## Results for crystals that contain palladium: mean nearest-neighbour distance and formation energy

Calculated mean nearest-neighbour distance and formation energy are given for 8 crystals that contain palladium. The calculations used SevenNet-0 and were run in SevenNet 0.13.0. Mean atomic masses follow from the formula of each crystal and are not results of the calculations.

| crystal | mean nearest-neighbour distance (Å) | mean atomic mass (u) | formation energy (eV/atom) |
|---|---|---|---|
| PdRu (CsCl type) | 2.67 | 103.7 | 0.47 |
| NiPd (P-3m1) | 2.54 | 82.6 | 0.09 |
| In4CoNi5AgPd (Pmm2) | 2.55 | 85.5 | 0.00 |
| Na2PdH2 (I4/mmm) | 1.91 | 30.9 | -0.30 |
| YbPd4Pt (Cmmm) | 2.73 | 132.3 | -0.48 |
| NiPdSi (P3m1) | 2.35 | 64.4 | -0.50 |
| LaCdPd (P-62m) | 2.98 | 119.2 | -0.70 |
| Ta2PdO6 (P4_2/mnm) | 2.02 | 62.7 | -2.24 |

Crystals with a higher mean atomic mass tend to have a larger mean nearest-neighbour distance as well, though not in every case. A counterexample is YbPd4Pt against LaCdPd: its mean atomic mass is higher (132.3 u against 119.2 u), but its mean nearest-neighbour distance of 2.73 Å is smaller than the 2.98 Å of LaCdPd.